# Calculated elastic constant C33, elastic constant C13 and density for crystals of space group R3m that contain nitrogen

We run PBEsol calculations in the unnamed plane-wave code on 11 crystals of space group R3m that contain nitrogen and collect their elastic constant C33, elastic constant C13 and density in the table below.

| crystal | C33 (GPa) | C13 (GPa) | density (g/cm³) |
|---|---|---|---|
| Y2ScAlN4 | 396.1 | 97 | 5.286 |
| TiNbN2 | 335.9 | 192 | 5.634 |
| Ti2GaN | 310.7 | 100 | 5.880 |
| Y2ScGaN4 | 360.9 | 98 | 5.901 |
| GaInAsN | 179.2 | 51 | 6.032 |
| TiMoN2 | 403.1 | 251 | 6.075 |
| AlIn3N4 | 292.9 | 88 | 6.250 |
| InBSbN | 214.0 | 41 | 6.354 |
| TiMoN | 436.7 | 174 | 7.316 |
| NbRuCN | 298.5 | 166 | 8.691 |
| HfAlCN | 476.0 | 96 | 9.041 |

Sorting by elastic constant C13 doesn't sort the crystals by density in any clear way. Y2ScAlN4 and HfAlCN have almost the same elastic constant C13, 97 GPa and 96 GPa, but their density differs clearly: 5.286 g/cm³ against 9.041 g/cm³. The density runs from 5.286 g/cm³ for Y2ScAlN4 up to 9.041 g/cm³ for HfAlCN.